**The mean nearest-neighbour distance and surface energy of films that contain indium**

The following table holds results for 9 films that contain indium, namely their mean nearest-neighbour distance and surface energy. These were computed with SevenNet-0+D3(BJ) in SevenNet.

| crystal | crystal structure | film | mean nearest-neighbour distance (Å) | surface energy (J/m²) |
|---|---|---|---|---|
| ScAlInN3(11-20) | P3m1 | 4.7 Å | 2.0378 | 2.4 |
| GaInO3(0001) | R-3 | 4.7 Å | 2.0109 | 1.4 |
| In2O3(0001) | R-3c | 9.7 Å | 2.0962 | 1.3 |
| Sc3AlIn2N6(100) | C2/m | 20.3 Å | 2.1616 | 1.0 |
| AlGaInP3(010) | Cm | 7.9 Å | 2.3642 | 0.9 |
| CaIn2P2(11-20) | P6_3/mmc | 8.0 Å | 2.6059 | 0.9 |
| GaIn2As3(010) | Cc | 12.6 Å | 2.5144 | 0.7 |
| GaInAsP(11-20) | P3m1 | 8.1 Å | 2.4347 | 0.6 |
| AlIn2SbAs2(010) | Imm2 | 4.3 Å | 2.5800 | 0.6 |

Looking at the mean nearest-neighbour distance column, CaIn2P2(11-20) comes out on top with 2.6059 Å and GaInO3(0001) at the bottom with 2.0109 Å. In this table, a higher surface energy mostly goes along with a smaller mean nearest-neighbour distance. One exception is CaIn2P2(11-20) compared with GaInAsP(11-20): its surface energy is higher, 0.9 J/m² against 0.6 J/m², but its mean nearest-neighbour distance of 2.6059 Å is larger than the 2.4347 Å of GaInAsP(11-20).